Using r2SCAN in VASP, change in volume per atom, distance to the site's neighbours, maximum atomic spin moment and maximum gap near the Fermi level were calculated for 7 tellurium-doped crystals, and the table gives the results.

| crystal | crystal structure | defect | change in volume (%) | mean distance to neighbours (Å) | max. spin moment of an atom (μB) | max. gap near the Fermi level (eV) |
|---|---|---|---|---|---|---|
| Al2O3 | R-3c | Te-doped, cell of 40 atoms | 4.47 | 2.282 | 0.479 | 1.73 |
| Cs2NaLaCl6 | Fm-3m | Te-doped, cell of 30 atoms | 2.92 | 3.107 | 0.467 | 3.31 |
| CaCl2 | fluorite | Te-doped, cell of 48 atoms | 1.97 | 3.151 | 0.399 | 3.65 |
| RbKIBr | P4/mmm | Te-doped, cell of 32 atoms | 0.28 | 3.540 | 0.455 | 3.13 |
| KBr | CsCl type | Te-doped, cell of 32 atoms | 1.99 | 3.553 | 0.414 | 3.59 |
| CsBa2PI2 | P-6m2 | Te-doped, cell of 24 atoms | 0.01 | 3.607 | 0.196 | 1.61 |
| Cs2IF | P4/mbm | Te-doped, cell of 32 atoms | 0.48 | 4.176 | 0.433 | 2.22 |

The distance to the site's neighbours is largest for Te-doped Cs2IF (4.176 Å) and smallest for Te-doped Al2O3 (2.282 Å). On the whole, the crystals with a larger distance to the site's neighbours are those with a smaller change in volume per atom, with some exceptions. Te-doped KBr runs against this: its distance to the site's neighbours is larger than that of Te-doped CaCl2 (3.553 Å against 3.151 Å), yet its change in volume per atom, 1.99 %, is larger than the 1.97 % of Te-doped CaCl2. With a distance to the site's neighbours of 3.553 Å and 3.607 Å, Te-doped KBr and Te-doped CsBa2PI2 are close, but their change in volume per atom differs clearly, 1.99 % against 0.01 %. A mean distance to the site's neighbours of 3.774 Å belongs to the 3 crystals that contain iodine. For the remaining crystals it is 3.023 Å.